## Crystals that contain carbon: calculated shear modulus, formation energy and elastic constant C44

Below, 14 crystals that contain carbon are listed together with their shear modulus, formation energy and elastic constant C44, which were obtained from MACE-MPA-0 calculations in MACE. It should be kept in mind that the mean atomic mass is given by the formula alone.

```
crystal,mean atomic mass (u),shear modulus (GPa),formation energy (eV/atom),C44 (GPa)
Nb4ZnPbC2 (P-6m2),84,59,-0.3407,50.82
Si4SnC5 (R3m),29,125,0.0221,101.51
HfCrCN (P4/mmm),64,158,-0.8088,123.13
TaV3C4 (P-6m2),48,55,-0.3062,97.19
ZrNb5CN5 (P4mm),53,88,-1.0244,44.50
Zr3C2N (P-3m1),52,183,-1.2113,188.58
Ge11C (P3m1),68,36,0.2181,31.25
NbV2C3 (P-3m1),38,184,-0.4443,229.23
Hf2TaC3 (I4/mmm),96,228,-0.9256,212.52
TiTaNb2C4 (P4/mmm),58,203,-0.6816,171.69
MgHgC2O6 (R-3),34,27,-1.6634,15.00
Hf2Ta3C5 (I4/mmm),96,226,-0.8192,203.18
CaC2 (I4/mmm),21,22,-0.0779,4.88
Hf2AlC (P6_3/mmc),99,95,-0.7438,97.86
```

For Hf2TaC3 a shear modulus of 228 GPa was obtained, the highest in the set, and for CaC2 one of 22 GPa, the lowest. Where the shear modulus is higher, the elastic constant C44 is mostly higher too.

Against the trend, a higher shear modulus is found for ZrNb5CN5 than for TaV3C4 (88 GPa and 55 GPa), whereas the elastic constant C44 of ZrNb5CN5 is lower: 44.50 GPa, compared with 97.19 GPa. A mean shear modulus of 178 GPa is found for the 4 crystals that contain tantalum, compared with 98 GPa for the rest.